Here are 10 sheets that contain chromium, each with its net spin moment per atom, band gap, ionisation energy and electron affinity. The numbers come from calculations with PBE, run in GPAW 26.7.0.

| crystal | net moment per atom (μB) | band gap (eV) | ionisation energy (eV) | electron affinity (eV) |
|---|---|---|---|---|
| CrSBr | 1.000 | 0.50 | 5.9 | 5.377 |
| CrPSe4 | 0.500 | 0.23 | 5.3 | 5.031 |
| CrPS4 | 0.500 | 0.80 | 5.8 | 4.968 |
| CrSiS3 | 0.600 | 0.99 | 5.9 | 4.894 |
| CrMoGe2Te6 | 0.599 | 0.25 | 5.0 | 4.799 |
| Cr2IBr3Cl2 | 0.750 | 1.46 | 6.2 | 4.761 |
| CrMoSn2Te6 | 0.598 | 0.21 | 5.0 | 4.754 |
| CrSnTe3 | 0.600 | 0.31 | 4.9 | 4.597 |
| CrSiTeS2 | 0.600 | 0.93 | 5.5 | 4.569 |
| CrI2 | 1.333 | 0.47 | 4.8 | 4.298 |

Look down the table, and a pattern appears. A higher ionisation energy generally goes with a larger band gap. Compare CrPSe4 with CrI2. The ionisation energy is 5.3 eV for CrPSe4 and 4.8 eV for CrI2. The band gap is 0.23 eV for CrPSe4 and 0.47 eV for CrI2. So CrPSe4 has the higher ionisation energy but the smaller band gap. The band gap spans a range from 0.21 eV for CrMoSn2Te6 to 1.46 eV for Cr2IBr3Cl2.